Mean nearest-neighbour distance and formation energy of crystals that contain sulfur: calculated values

This table gathers mean nearest-neighbour distance and formation energy for 11 crystals that contain sulfur. All of them came from SCAN calculations run in VASP.

\begin{tabular}{lrrr}
\hline
crystal & structure & mean nearest-neighbour distance (Å) & formation energy (eV/atom) \\
\hline
Hg4SeS3 & P3m1 & 2.5711 & -0.166 \\
Ge2SeS & Pmm2 & 2.5731 & -0.197 \\
GeS & rock salt & 2.6972 & -0.210 \\
Pb4Se3S & P-6m2 & 2.9501 & -0.452 \\
Pb2TeS & R-3m & 3.0599 & -0.497 \\
ZrHgS3 & R-3c & 2.4919 & -1.054 \\
Hf3Nb2S10 & I4/mmm & 2.6464 & -1.072 \\
ZnBeS2 & P-4m2 & 2.1779 & -1.080 \\
Pb2SO5 & C2/m & 1.7827 & -1.598 \\
LuScAl2S6 & P2\_1/c & 2.3540 & -1.601 \\
Ba3SeS2 & P-6m2 & 3.2209 & -2.351 \\
\hline
\end{tabular}

No clear link between the formation energy and the mean nearest-neighbour distance emerged from these values. The formation energy ranged from −2.351 eV/atom for Ba3SeS2 to −0.166 eV/atom for Hg4SeS3.